### Crystals of four elements: minimum direct gaps

We report the minimum direct gaps of 13 crystals of four elements, calculated at the HSE06@PBE level with GPAW. All structures had previously been relaxed at the PBEsol level. Mean atomic mass is derived from composition, not from the calculations.

```
crystal     structure  minimum direct gap (eV)  mean atomic mass (u)
Ga4SbAsP2          Cm                    0.971                 67.19
Mg2Pb3SeS4       Imm2                    1.553                 87.74
NbAgSO2          Ima2                    2.376                 52.97
NbSi2BiO8       I-4m2                    2.473                 40.50
Na2SnTeO6         R-3                    2.543                 38.83
Ag5PS4Cl2        Amm2                    2.907                 64.12
SiGe4SnN8         R3m                    3.212                 39.24
Ba2MgTeO6       Fm-3m                    3.827                 52.26
Li12MoTeN8      P-4m2                    3.930                 19.04
Zr2HfPb3O9       P3m1                    4.097                 75.10
HfSn2Pb3O9     P4/mmm                    4.141                 78.77
Hf2ZnCdO6          R3                    5.238                 63.08
Ca2HfSnO6       Fm-3m                    5.443                 47.34
```

The largest minimum direct gap in the table belongs to Ca2HfSnO6 (5.443 eV), the smallest to Ga4SbAsP2 (0.971 eV). In this set, minimum direct gap and mean atomic mass appear unrelated. A mean minimum direct gap of 4.730 eV is found for the 4 crystals that contain hafnium. The remaining crystals average 2.644 eV.